None of the numbers below were measured. The density and volume per atom of these 7 crystals that contain copper were calculated with PBE in the unnamed code. The mean atomic mass is simply worked out from the formula, not calculated like the other properties. Measured volumes are usually slightly smaller than those from PBE, so the densities from PBE are usually slightly too low.

```
crystal        structure  density (g/cm³)  mean atomic mass (u)  volume per atom (Å³)
CuMoH6             Pm-3m              3.2                  20.7                 10.83
Ni4Cu               I4/m              8.9                  59.7                 11.08
Ni3Cu2             P-3m1              8.9                  60.6                 11.27
NiCu4               I4/m              8.9                  62.6                 11.68
Cu3Mo2              Cmme              9.3                  76.5                 13.66
CuAu           CsCl type             14.4                 130.3                 14.98
Ga3CuAg5AuSn2         P1              9.2                 103.9                 18.82
```

Of all the crystals here, Ga3CuAg5AuSn2 has the largest volume per atom (18.82 Å³) and CuMoH6 the smallest (10.83 Å³). Here mean atomic mass and volume per atom go hand in hand. Where the mean atomic mass is higher, the volume per atom is usually larger too. The trend does not hold for CuAu and Ga3CuAg5AuSn2. With 130.3 u against 103.9 u, CuAu is the one whose mean atomic mass is higher, but its volume per atom is smaller (14.98 Å³ against 18.82 Å³). Among the 3 crystals that contain nickel, the mean volume per atom is 11.34 Å³. The remaining crystals average 14.57 Å³.